The density of states near the Fermi level, electron–phonon coupling constant, basal-plane phonon-limited resistivity at 300 K and Drude plasma energy given here for 9 crystals of space group I4_1/amd were obtained by calculation, using PBEsol as implemented in the unnamed plane-wave code.

```
crystal  DOS within 0.2 eV of the Fermi level (states/eV per atom)  electron–phonon coupling λ  basal-plane phonon-limited resistivity at 300 K (μΩ cm)  Drude plasma energy (eV)
Si                                                            0.35                         0.7                                                     5.38                    10.712
PtRh                                                          1.67                         0.4                                                     7.04                     8.064
MoB2                                                          0.42                         1.2                                                    20.87                     7.164
LiAg                                                          0.32                         0.3                                                     7.38                     6.834
CuPt                                                          0.80                         0.2                                                    12.46                     4.434
LaGe2                                                         0.39                         0.6                                                    45.89                     4.432
AgPt                                                          0.72                         0.2                                                    12.15                     4.309
NbAl                                                          0.55                         0.4                                                    35.11                     4.246
TiAl                                                          0.56                         0.2                                                    31.47                     2.788
```

- Crystals with a higher Drude plasma energy mostly have a lower basal-plane phonon-limited resistivity at 300 K, though not in every case.
- Compare MoB2 with AgPt. Although MoB2 has the higher Drude plasma energy (7.164 eV, against 4.309 eV for AgPt), its basal-plane phonon-limited resistivity at 300 K of 20.87 μΩ cm is higher than the 12.15 μΩ cm of AgPt.
- The Drude plasma energy hardly separates AgPt (4.309 eV) from NbAl (4.246 eV), whereas the basal-plane phonon-limited resistivity at 300 K does: 12.15 μΩ cm for AgPt and 35.11 μΩ cm for NbAl.